**A table of Fermi velocities for crystals that contain tungsten**

Listed in the table are the Fermi velocities of 7 crystals that contain tungsten, computed with PW91 using the PySCF code. Before these calculations, the structures had been relaxed with another method, PBE. Unlike the other columns, the mean atomic mass needs no calculation of this kind, since it is fixed by the formula.

```
crystal  structure  mean atomic mass (u)  mean Fermi velocity (×10⁵ m/s)
WMo           R-3m                   140                            6.60
WMo           Cmme                   140                            7.24
WN         WC type                    99                            7.03
TaWMo2     Heusler                   139                            7.19
TaW           Cmmm                   182                            6.31
WMo           Cmmm                   140                            7.60
CrWSb2       P-3m1                   120                            2.56
```

The Fermi velocity is highest for WMo (Cmmm) (7.60 ×10⁵ m/s) and lowest for CrWSb2 (2.56 ×10⁵ m/s). In this table the mean atomic mass and the Fermi velocity show no clear relation to each other. The 4 crystals that contain molybdenum have a mean Fermi velocity of 7.16 ×10⁵ m/s, while the rest average 5.30 ×10⁵ m/s.